# Table of crystals that contain zirconium with mean nearest-neighbour distance, density and band gap

Below are 18 crystals that contain zirconium. The columns give their mean nearest-neighbour distance, density and band gap. These values come from r2SCAN+D3(BJ) calculations in the unnamed code. The mean atomic mass is a property of the formula. The calculations do not produce it.

```
crystal       structure  mean atomic mass (u)  mean nearest-neighbour distance (Å)  density (g/cm³)  band gap (eV)
LiZrTa         P6_3/mmc                    93                               2.7355            8.714           0.00
ZrMoN2            P-3m1                    54                               2.2158            8.152           0.00
ZrNbN2           P4/mmm                    53                               2.2400            7.825           0.00
ZrHf3Se12            Cm                    98                               2.5309            6.903           0.56
ZrWTe2S2          P-6m2                    99                               2.6521            6.898           0.00
ZrTaSn2Se8         P2/m                    95                               2.6450            6.147           0.00
Zr3TiO8           Pm-3m                    37                               2.1422            5.939           2.06
ZrHf2TeSeS4          Cm                    87                               2.5888            5.774           0.87
Zr3SnO8            Immm                    43                               2.0763            5.709           3.25
Sr2ZrTiO6          I4/m                    41                               2.1004            5.330           3.14
ZrHf2S6           P-3m1                    71                               2.5478            5.258           1.22
Zr3Hf2S10          C2/m                    63                               2.5487            4.663           1.21
Ca2ZrTiO6          I4/m                    32                               2.0572            4.349           3.39
ZrTiSe2S4            Pm                    53                               2.3519            4.282           0.61
ZrAl3            I4/mmm                    43                               2.8135            4.217           0.00
Zr3SeS5              R3                    57                               2.5751            4.069           1.07
Zr2TiSnN4Cl4       Fmm2                    46                               2.1985            4.006           1.72
ZrS2          CdI2 type                    52                               2.5625            3.782           1.17
```

The band gap mostly falls as the mean nearest-neighbour distance grows. A few crystals may break this pattern. Compare Zr3SeS5 with ZrMoN2. The mean nearest-neighbour distance is larger for Zr3SeS5, at 2.5751 Å against 2.2158 Å. The band gap of Zr3SeS5, 1.07 eV, is nevertheless larger than that of ZrMoN2, 0.00 eV. ZrHf2TeSeS4 and ZrNbN2 likewise go against the tendency. The mean nearest-neighbour distance of ZrHf2TeSeS4 (2.5888 Å) is larger than that of ZrNbN2 (2.2400 Å). Even so, the band gap of ZrHf2TeSeS4 (0.87 eV) is larger than that of ZrNbN2 (0.00 eV). ZrMoN2 has a mean nearest-neighbour distance of 2.2158 Å, and Zr2TiSnN4Cl4 one of 2.1985 Å. These are nearly equal. The band gap is 0.00 eV for ZrMoN2 but 1.72 eV for Zr2TiSnN4Cl4. Among the crystals here, 4 contain oxygen. For these, the band gap averages 2.96 eV. For all others it averages 0.60 eV.

Calculations of this kind do not show whether all of these crystals can be made. Some exist only on paper.